This table reports the effective electron mass, mean nearest-neighbour distance and density of 11 crystals of four elements, calculated with r2SCAN using the unnamed code. Mean atomic masses were obtained from the formulas and are not outputs of the calculations.

| crystal | electron mass (mₑ) | mean nearest-neighbour distance (Å) | mean atomic mass (u) | density (g/cm³) |
|---|---|---|---|---|
| HfSiGe2O8 (Pm) | 0.470 | 1.8646 | 40 | 6.8 |
| Al2Ga2InSb5 (R3m) | 0.042 | 2.6770 | 92 | 5.0 |
| Zn2CdTe2Se (Cm) | 0.106 | 2.5629 | 96 | 5.6 |
| Ga2InAsP2 (Cc) | 0.087 | 2.4132 | 65 | 4.8 |
| Ba3ZrTi2O9 (Amm2) | 0.767 | 2.1424 | 50 | 6.1 |
| Mg3ZnTe2Se2 (C2) | 0.187 | 2.5665 | 69 | 4.0 |
| La2Ag2Si3O10 (I4/mmm) | 0.678 | 1.9099 | 43 | 6.5 |
| KLaSn2O6 (Fm-3m) | 0.233 | 2.1933 | 51 | 6.4 |
| MgZn2C3N6 (C2/m) | 0.777 | 1.4633 | 23 | 3.6 |
| Ti2GeSnO8 (Immm) | 0.670 | 1.9258 | 35 | 5.4 |
| SrTi2PbO6 (Amm2) | 0.795 | 2.0121 | 49 | 6.6 |

Of all entries, Al2Ga2InSb5 has the smallest effective electron mass at 0.042 mₑ, whereas SrTi2PbO6 reaches 0.795 mₑ, the largest effective electron mass listed. In most cases, a larger mean nearest-neighbour distance goes together with a smaller effective electron mass. Compared with HfSiGe2O8, Ba3ZrTi2O9 has a larger mean nearest-neighbour distance (2.1424 Å vs. 1.8646 Å) and still a larger effective electron mass (0.767 mₑ vs. 0.470 mₑ), contrary to the trend.